## Calculated ionisation energy, effective hole mass and effective electron mass of sheets that contain chlorine

This table brings together the ionisation energy, effective hole mass and effective electron mass of 6 sheets that contain chlorine. The numbers come from calculations with PBE+D3(BJ) in VASP 6.6.1.

<table>
<tr><th>crystal</th><th>form</th><th>ionisation energy (eV)</th><th>hole mass (mₑ)</th><th>electron mass (mₑ)</th></tr>
<tr><td>CuTe2Cl</td><td>2 layers</td><td>5.028</td><td>1.5</td><td>2.7</td></tr>
<tr><td>ZrTiN2Cl2</td><td>single layer</td><td>6.702</td><td>0.3</td><td>0.3</td></tr>
<tr><td>AlAgCl4</td><td>single layer</td><td>6.362</td><td>2.3</td><td>0.4</td></tr>
<tr><td>MgZnCl4</td><td>2 layers</td><td>7.870</td><td>1.1</td><td>0.4</td></tr>
<tr><td>ZrNCl</td><td>3 layers</td><td>6.554</td><td>1.2</td><td>0.6</td></tr>
<tr><td>ZrHfN2Cl2</td><td>2 layers</td><td>6.559</td><td>1.9</td><td>0.6</td></tr>
</table>

The ionisation energy spans from 5.028 eV for CuTe2Cl up to 7.870 eV for MgZnCl4. Sorting the table by effective hole mass shows that the ionisation energy mostly goes the other way, so a larger effective hole mass tends to go with a lower ionisation energy. Compare AlAgCl4 with CuTe2Cl: the effective hole mass is larger for AlAgCl4 (2.3 mₑ against 1.5 mₑ), while the ionisation energy is higher (6.362 eV against 5.028 eV).